## Elastic constant C11 and minimum optical phonon frequency computed for crystals that contain indium

The table below gives the elastic constant C11 and minimum optical phonon frequency of 10 crystals that contain indium. All values come from PET-OMat-S calculations carried out in UPET.

```
crystal	C11 (GPa)	min. optical phonon at Γ (cm⁻¹)
In2Pb (cubic Laves)	39.45	-32
In3Ag5Au4 (P3m1)	128.14	22
InAu6Sn (Fm-3m)	99.39	24
In3Ag2Au3Pd4 (P-3m1)	168.21	29
In5SbP4 (I-4m2)	93.29	37
La2GaIn (P4/mmm)	59.26	70
YSc2In2N5 (R3m)	328.02	77
LiInS2 (I-42d)	49.54	88
InCuAu (half-Heusler)	69.78	100
Zr2HfIn (Heusler)	90.56	102
```

YSc2In2N5 shows the highest elastic constant C11 in the table (328.02 GPa), while In2Pb shows the lowest (39.45 GPa). The data reveal no systematic link between the minimum optical phonon frequency and the elastic constant C11.

We follow the usual convention and print imaginary phonon frequencies as negative values. Any such value tells us that the structure is unstable as it stands.